Crystals that contain zinc: effective electron mass and band gap

For 6 crystals that contain zinc I calculated the effective electron mass and band gap with BLYP, using SIESTA, and collected the results below. These runs start from structures that PBEsol had already relaxed.

| crystal | structure | electron mass (mₑ) | band gap (eV) |
|---|---|---|---|
| ZnCd7S8 | Cm | 0.138 | 1.39 |
| Zn3Cd5S8 | Cm | 0.150 | 1.55 |
| Zn5Cd3S8 | Cm | 0.161 | 1.83 |
| ZnS | P6_3mc | 0.180 | 2.54 |
| MgZnAlGa3O8 | R3m | 0.288 | 3.32 |
| ScZnGaO4 | R3m | 0.355 | 2.61 |

ScZnGaO4 has the largest effective electron mass in the table at 0.355 mₑ, and ZnCd7S8 the smallest at 0.138 mₑ. Effective electron mass and band gap tend to move together here. The crystals with a larger effective electron mass mostly show a larger band gap. ScZnGaO4 and MgZnAlGa3O8 go against this. ScZnGaO4 has the larger effective electron mass of the two (0.355 mₑ against 0.288 mₑ), yet its band gap is smaller: 2.61 eV against 3.32 eV.